Below are the calculated transverse speed of sound, minimum optical phonon frequency and elastic constant C13 of 7 crystals of space group I-4m2 that contain phosphorus. All values were obtained with GFN1-xTB in tblite.

| crystal | transverse speed of sound (km/s) | min. optical phonon at Γ (cm⁻¹) | C13 (GPa) |
|---|---|---|---|
| AlIn4P5 | 2.52 | 47.4 | 58 |
| Al2In3P5 | 2.73 | 48.5 | 58 |
| AlIn2P3 | 2.66 | 56.0 | 58 |
| Al3As2P | 3.05 | 62.3 | 55 |
| Al5AsP4 | 3.74 | 70.7 | 53 |
| AlGa2AsP2 | 3.07 | 72.1 | 49 |
| Al3AsP2 | 3.52 | 81.7 | 54 |

Al5AsP4 shows the highest transverse speed of sound, 3.74 km/s, while AlIn4P5 shows the lowest transverse speed of sound, 2.52 km/s. As a rule, though with exceptions, the crystals with a higher transverse speed of sound also have a higher minimum optical phonon frequency. The tendency does not hold for Al2In3P5 and AlIn2P3. The transverse speed of sound of Al2In3P5 is higher, 2.73 km/s against 2.66 km/s, but its minimum optical phonon frequency, 48.5 cm⁻¹, is lower than that of AlIn2P3, 56.0 cm⁻¹.